Table of densities of states near the Fermi level for crystals that contain ruthenium

This table lists the densities of states near the Fermi level of 12 crystals that contain ruthenium, as calculated with LDA in GPAW 26.7.0. Before these calculations, all structures were relaxed with r2SCAN. Mean atomic masses in the table follow from the formulas and are not results of the calculations.

```
crystal     structure  DOS within 0.2 eV of the Fermi level (states/eV per atom)  mean atomic mass (u)
Ni3RuSi4           Pm                                                      0.224                  48.7
NiRuSi4          R-3m                                                      0.351                  45.4
HfRu2Si2       I4/mmm                                                      0.364                  87.4
LaRuGe3          I4mm                                                      0.402                  91.6
IrRuO4           Cmmm                                                      0.475                  59.5
NiRuGe4          R-3m                                                      0.496                  75.0
CrRuWN3          P3m1                                                      0.577                  63.2
RuBiO3            R3m                                                      0.660                  71.6
TiTaNbRu3        Amm2                                                      0.793                 104.2
Nb3Ru4Mo         Pmmm                                                      1.145                  97.4
NiRu2          P4/nmm                                                      1.283                  86.9
Pd3Ru      Cu3Au type                                                      1.589                 105.1
```

- The highest density of states near the Fermi level in the table belongs to Pd3Ru (1.589 states/eV per atom), the lowest to Ni3RuSi4 (0.224 states/eV per atom).
- In most cases, the crystals whose mean atomic mass is higher also have a higher density of states near the Fermi level.
- Not every pair follows this. For HfRu2Si2, the mean atomic mass is higher than for CrRuWN3 (87.4 u against 63.2 u), but the density of states near the Fermi level is lower (0.364 states/eV per atom against 0.577 states/eV per atom).
- Similarly, the mean atomic mass of LaRuGe3 (91.6 u) is higher than that of RuBiO3 (71.6 u), and yet the density of states near the Fermi level of LaRuGe3, 0.402 states/eV per atom, is lower than the 0.660 states/eV per atom of RuBiO3.